**Mean nearest-neighbour distance and band gap for a set of films with (10-10) faces**

For this report I calculated the mean nearest-neighbour distance and band gap of 15 films with (10-10) faces, using LDA in CP2K, and the results are gathered in the table below.

```
crystal          crystal structure                     film  mean nearest-neighbour distance (Å)  band gap (eV)
ZnS(10-10)                wurtzite                    9.8 Å                               2.2460           2.26
Zn3Ga2(10-10)                    –  12 Å, Ga at the surface                               2.5967           0.00
InN(10-10)                wurtzite                    9.2 Å                               2.0838           0.34
Cd3TeSe2(10-10)                  –  11 Å, Te at the surface                               2.6263           0.73
CdSe(10-10)                      –  11 Å, Se at the surface                               2.5769           1.10
Zr(10-10)                      hcp                   11.0 Å                               3.0715           0.00
CoSn(10-10)                 P6/mmm                   10.5 Å                               2.5163           0.00
Al2Ni(10-10)                 P-3m1                   12.0 Å                               2.3641           0.00
AlN(10-10)                wurtzite                    8.1 Å                               1.8029           2.78
SiC(10-10)               NiAs type                    9.9 Å                               1.9690           0.00
MgTe(10-10)              NiAs type                    7.2 Å                               2.9097           1.31
Pb4SeS3(10-10)                R-3m                    6.1 Å                               2.6681           0.36
Si5SnC6(10-10)                P31m                   14.3 Å                               1.8511           1.74
ZnSe(10-10)               wurtzite                    6.9 Å                               2.3526           1.85
RbC8(10-10)                 P6/mmm                   17.2 Å                               1.5921           0.00
```

Looking at the mean nearest-neighbour distance, the two ends of the range are Zr(10-10) at 3.0715 Å and RbC8(10-10) at 1.5921 Å. Knowing the mean nearest-neighbour distance of a crystal in this table does not say much about its band gap.